### Density, formation energy and mean nearest-neighbour distance of crystals that contain tantalum

The table below lists the density, formation energy and mean nearest-neighbour distance of 8 crystals that contain tantalum, calculated with MS2 in GPAW. The mean atomic mass column needs no calculation, since it is fixed by the formula of each crystal.

```
crystal	mean atomic mass (u)	density (g/cm³)	formation energy (eV/atom)	mean nearest-neighbour distance (Å)
TaW (Cmmm)	182.39	18.42	-0.0592	2.765
TaW (R-3m)	182.39	17.86	0.3549	2.759
TaTlPt (half-Heusler)	193.47	15.96	-0.1087	2.696
TaAlPt (half-Heusler)	134.34	12.33	-0.6180	2.602
TaFeSb (half-Heusler)	119.52	11.71	-0.2779	2.546
LaCeTa2Se2 (P4mm)	133.15	8.73	-0.6107	2.846
LaCeTa2SeS (P4mm)	125.33	8.47	-0.6908	2.796
TiTaAl2 (Cmmm)	70.70	7.26	-0.3310	2.808
```

Crystals with a higher density tend to have a higher formation energy as well, though not without exceptions. The rule does not hold for every pair. Although TaAlPt has the higher density (12.33 g/cm³, compared with 7.26 g/cm³ for TiTaAl2), its formation energy of -0.6180 eV/atom is lower than the -0.3310 eV/atom of TiTaAl2. LaCeTa2SeS and TaW (R-3m) mark the lower and upper limits of the formation energy, with -0.6908 eV/atom and 0.3549 eV/atom respectively.